This table summarises the maximum atomic spin moment and degree of spin polarisation near the Fermi level of 10 crystals that contain nickel. The values are not measured but were calculated with PBEsol in GPAW 26.7.0. Of the quantities listed, only the mean atomic mass is independent of the calculations, since it is fixed by the formula.

\begin{tabular}{lrrrr}
\hline
crystal & structure & mean atomic mass (u) & max. spin moment of an atom (μB) & degree of spin polarisation (\%) \\
\hline
FeNiHgPb & P4mm & 130.58 & 2.6 & 58.16 \\
FeNi & C2/m & 57.27 & 2.5 & 53.70 \\
Fe3NiCuPt & Pm & 80.81 & 2.6 & 53.37 \\
Fe3CoNiPt3 & P2/m & 108.80 & 2.8 & 43.42 \\
NiCu & P4/mmm & 61.12 & 0.6 & 59.21 \\
Fe6CoNi2Pt & P4mm & 70.65 & 2.7 & 42.32 \\
Ni2AgAu & Pmm2 & 105.56 & 0.4 & 61.93 \\
Co5Ni & P2/m & 58.89 & 1.7 & 71.46 \\
Co5Ni2Pt3 & P4/mmm & 99.73 & 1.8 & 71.09 \\
CoNiPt & P3m1 & 104.24 & 1.8 & 69.22 \\
\hline
\end{tabular}

Of the crystals listed, Co5Ni has the highest degree of spin polarisation near the Fermi level, at 71.46 %, and Fe6CoNi2Pt the lowest degree of spin polarisation near the Fermi level, at 42.32 %. A higher degree of spin polarisation near the Fermi level is, for the most part, accompanied by a smaller maximum atomic spin moment. One departure concerns Co5Ni2Pt3 and NiCu. With a degree of spin polarisation near the Fermi level of 71.09 %, Co5Ni2Pt3 exceeds NiCu (59.21 %), while its maximum atomic spin moment, at 1.8 μB, is larger than that of NiCu, at 0.6 μB. Another such case is that of Co5Ni and Ni2AgAu. The degree of spin polarisation near the Fermi level of Co5Ni, 71.46 %, is higher than that of Ni2AgAu, 61.93 %, whereas the maximum atomic spin moment of Co5Ni (1.7 μB) is larger than that of Ni2AgAu (0.4 μB).